**Selected crystals of space group R-3 that contain fluorine and their calculated mean nearest-neighbour distance, static permittivity and density**

Listed below are 11 crystals of space group R-3 that contain fluorine together with their mean nearest-neighbour distance, static permittivity and density. These quantities were computed with PBE, and the calculations were run in VASP. The column for mean atomic mass is derived from the composition of each crystal rather than from the calculations.

| crystal | mean nearest-neighbour distance (Å) | static relative permittivity | mean atomic mass (u) | density (g/cm³) |
|---|---|---|---|---|
| CsBiF6 | 2.18 | 5.9 | 57 | 4.55 |
| InTlF6 | 2.12 | 7.5 | 54 | 5.42 |
| CdPtF6 | 2.01 | 5.5 | 53 | 5.87 |
| ZnPtF6 | 1.98 | 6.0 | 47 | 5.86 |
| CaPtF6 | 2.00 | 4.9 | 44 | 4.52 |
| CdSnF6 | 2.04 | 5.7 | 43 | 4.30 |
| CaSnF6 | 2.03 | 4.9 | 34 | 3.06 |
| CaPdF6 | 1.98 | 5.4 | 33 | 3.50 |
| AlGaF6 | 1.84 | 5.8 | 26 | 3.64 |
| LiAsF6 | 1.81 | 6.0 | 24 | 3.18 |
| LiPF6 | 1.69 | 6.0 | 19 | 2.68 |

For CsBiF6 the static permittivity is 5.9 and for LiPF6 it is 6.0, almost the same value, while the mean nearest-neighbour distance amounts to 2.18 Å for the former and 1.69 Å for the latter. The mean nearest-neighbour distance does not follow the static permittivity in any recognizable way across the crystals listed. Taken as a group, the 3 crystals that contain calcium reach a mean static permittivity of 5.1. The mean for the rest of the table is 6.0.